# Table of elastic constant C12 and elastic constant C13 for crystals of three elements

This table gives elastic constant C12 and elastic constant C13 for 6 crystals of three elements. The values are not measured. They were calculated with PET-OMAD-S, using UPET 0.3.1.

```
crystal   structure  C12 (GPa)  C13 (GPa)
TiCdSb2         R3m         73       5.87
Ga2InBi3       P3m1         28      23.70
InAgSn         P3m1         46      56.40
Sc2AlGa      P4/mmm         -1      69.00
Al4CuRh      P4/mmm         39      85.00
LuYO3          P3m1        130     125.90
```

In this table, the elastic constant C12 and the elastic constant C13 show no clear relation.